Using UPET 0.3.1 with PET-MAD-S 1.6, the formation energy and mean nearest-neighbour distance were calculated for 17 crystals that contain scandium, and the table below gives the values.

```
crystal              formation energy (eV/atom)  mean nearest-neighbour distance (Å)
YScF6 (Fm-3m)                           -4.3464                               2.0349
ScGaIn4N6 (Cm)                          -0.4902                               2.0577
ScF3 (R-3c)                             -4.2849                               2.0157
Sc3InN4 (C2/m)                          -1.6446                               2.2230
YSc4N5 (C2/m)                           -2.1428                               2.2205
Sc2Cu3Ru3C2 (P-4m2)                     -0.0931                               2.1512
Ba3Sc2S6 (I4/mmm)                       -2.3946                               2.6474
ScAl2Ga3As6 (P31m)                      -0.5597                               2.4696
CsKScAgCl6 (P4/nmm)                     -2.0745                               2.7348
ScGaGeS4 (I-4m2)                        -0.9719                               2.4853
Y2ScBN4 (P2/m)                          -0.9674                               2.1041
Y2Sc4AlGaN8 (P1)                        -1.7190                               2.1341
YScGaN3 (P3m1)                          -1.3973                               2.2462
Sc5AlN6 (P31m)                          -1.9679                               2.0495
Cs2ScAgCl6 (P4/mmm)                     -2.0523                               2.7186
ScZrH4 (R-3m)                           -0.6877                               2.0736
Sc2GaN3 (P4/mmm)                        -1.5037                               2.1718
```

Comparing mean nearest-neighbour distance with formation energy across the table reveals no clear pattern. Close in mean nearest-neighbour distance (2.0349 Å and 2.0577 Å), the crystals YScF6 and ScGaIn4N6 are far apart in formation energy, at -4.3464 eV/atom and -0.4902 eV/atom. Among these crystals, the largest mean nearest-neighbour distance belongs to CsKScAgCl6 (2.7348 Å) and the smallest mean nearest-neighbour distance to ScF3 (2.0157 Å).